# Films that contain vanadium: surface energy and work function

This entry records surface energy and work function for 9 films that contain vanadium. None of the values are measured: each comes from a PBEsol calculation in Quantum ESPRESSO 7.5.

```
crystal       crystal structure    film  surface energy (J/m²)  work function (eV)
V2C(10-10)            CdI2 type   9.9 Å                    3.6               3.303
NbVN2(100)                 Imm2   7.1 Å                    3.3               4.117
V2W3(110)                  C2/m   8.2 Å                    3.6               4.507
V2MnFe(110)              P4/mmm   4.0 Å                    2.9               4.720
TaVRu2(110)              P4/mmm   8.3 Å                    2.9               4.812
HfVO4(010)                 Cmmm   9.9 Å                    0.8               4.897
V2CoSe4(010)               C2/m   6.7 Å                    0.8               4.898
ZrVNi4(100)                C2/m   3.9 Å                    2.5               4.945
VNi2(001)                  Immm  15.0 Å                    3.1               5.012
```

By and large, the work function falls as the surface energy rises. Crystals whose surface energy is higher tend to have a work function that is smaller. VNi2(001) goes against this: its surface energy is higher than that of HfVO4(010) (3.1 J/m² against 0.8 J/m²), yet its work function is larger (5.012 eV against 4.897 eV).